Lattice parameter a and density of states near the Fermi level of crystals of space group R-3m that contain selenium

This table holds 6 crystals of space group R-3m that contain selenium. For each one it gives the lattice parameter a and density of states near the Fermi level, as calculated with PBE+D3 in CP2K 2026.2.

| crystal | a (Å) | DOS within 0.2 eV of the Fermi level (states/eV per atom) |
|---|---|---|
| Al2TeSe2 | 3.778 | 0.18 |
| Ga2TeSe2 | 3.812 | 0.29 |
| Bi3Se4 | 4.355 | 0.40 |
| Ag2TeSe | 3.954 | 0.49 |
| Ag2SeS | 3.767 | 0.52 |
| Ag2PSe | 3.799 | 0.52 |

The lattice parameter a ranges from 3.767 Å for Ag2SeS to 4.355 Å for Bi3Se4. No clear pattern connects the lattice parameter a with the density of states near the Fermi level in this table. Ga2TeSe2 and Ag2PSe have nearly the same lattice parameter a: 3.812 Å and 3.799 Å. Their density of states near the Fermi level differs clearly, 0.29 states/eV per atom against 0.52 states/eV per atom.